**Crystals of three elements: densities of states near the Fermi level**

Listed below are 7 crystals of three elements together with their densities of states near the Fermi level, as calculated in GPAW 26.7.0 at the PBEsol+SOC level. We take the structures as relaxed with r2SCAN, a separate method from the one behind the tabulated values. We include the mean atomic mass for comparison, but it is derived from the formula rather than from the calculations.

```
crystal   structure  DOS within 0.2 eV of the Fermi level (states/eV per atom)  mean atomic mass (u)
ZrPdF6          R-3                                                       1.04                 38.95
ZrNbNi2          Pm                                                       1.09                 75.38
LuOs2Si2     I4/mmm                                                       0.58                122.32
WMoN2          Pmm2                                                       0.53                 76.95
NbMo2N3         P-6                                                       0.80                 54.47
HfZn3Ga3       R-3m                                                       0.28                 83.40
VWC2            R3m                                                       0.62                 64.70
```

For the density of states near the Fermi level, the extremes are ZrNbNi2 (1.09 states/eV per atom) and HfZn3Ga3 (0.28 states/eV per atom), the former being the highest and the latter the lowest. As a general trend, a crystal with a higher density of states near the Fermi level tends to have a lower mean atomic mass. One case running against this is ZrNbNi2, whose density of states near the Fermi level (1.09 states/eV per atom) exceeds that of NbMo2N3 (0.80 states/eV per atom) while its mean atomic mass (75.38 u) is higher than that of NbMo2N3 (54.47 u).